## Density of states near the Fermi level, distance to the site's neighbours and change in volume per atom of point defects in crystals that contain indium

For 6 point defects in crystals that contain indium, the density of states near the Fermi level, distance to the site's neighbours and change in volume per atom shown below come from calculations with r2SCAN+rVV10, run in VASP 6.6.1.

```
crystal	crystal structure	defect	DOS within 0.4 eV of the Fermi level (states/eV per atom)	mean distance to neighbours (Å)	change in volume (%)
Li5In4	P-3m1	Pb-doped, cell of 36 atoms	0.15	3.172	0.924
Al2InPN2	P3m1	25% C	0.18	2.081	1.161
Zr2InC	P6_3/mmc	Sn-doped, cell of 32 atoms	0.28	3.258	-0.172
In7Pt3	Im-3m	7.14% Hg	0.29	2.846	0.159
Mg5In2	C2/m	25% Ga	0.33	2.937	-2.906
In2Pt	antifluorite	6.25% Ga	0.40	2.671	-1.392
```

As a rule, the density of states near the Fermi level falls as the change in volume per atom rises in this table. Not every pair fits. With a change in volume per atom of 1.161 %, Al2InPN2 with 25% C is ahead of Pb-doped Li5In4 at 0.924 %, but its density of states near the Fermi level of 0.18 states/eV per atom is higher than the 0.15 states/eV per atom of Pb-doped Li5In4.